**Computed minimum direct gap and mean nearest-neighbour distance for a set of crystals of space group Cm that contain sulfur**

The table below lists the minimum direct gap and mean nearest-neighbour distance of 10 crystals of space group Cm that contain sulfur. All values were calculated with PBEsol in VASP.

```
crystal     minimum direct gap (eV)  mean nearest-neighbour distance (Å)
Ge5Te2Se2S                      0.3                               2.6585
Hg4Pb4SeS7                      1.0                               2.6216
ZnCd6S7                         1.1                               2.4672
Cd5PbSe3S3                      1.2                               2.5713
MgCd5SeS5                       1.2                               2.5095
Zn5PbSe4S2                      1.5                               2.4107
MgZnCd2S4                       1.6                               2.4049
Mg4Pb4SeS7                      1.6                               2.5663
MgZn3SeS3                       1.9                               2.3515
Mg4Se3S                         2.6                               2.5035
```

The table suggests an inverse connection between minimum direct gap and mean nearest-neighbour distance. Crystals with a larger minimum direct gap usually show a smaller mean nearest-neighbour distance. The tendency does not hold for every pair. Compare Mg4Pb4SeS7 and ZnCd6S7: Mg4Pb4SeS7 has the larger minimum direct gap (1.6 eV against 1.1 eV), while its mean nearest-neighbour distance is larger (2.5663 Å against 2.4672 Å). Among these crystals, the mean nearest-neighbour distance is largest for Ge5Te2Se2S and smallest for MgZn3SeS3, with values of 2.6585 Å and 2.3515 Å respectively.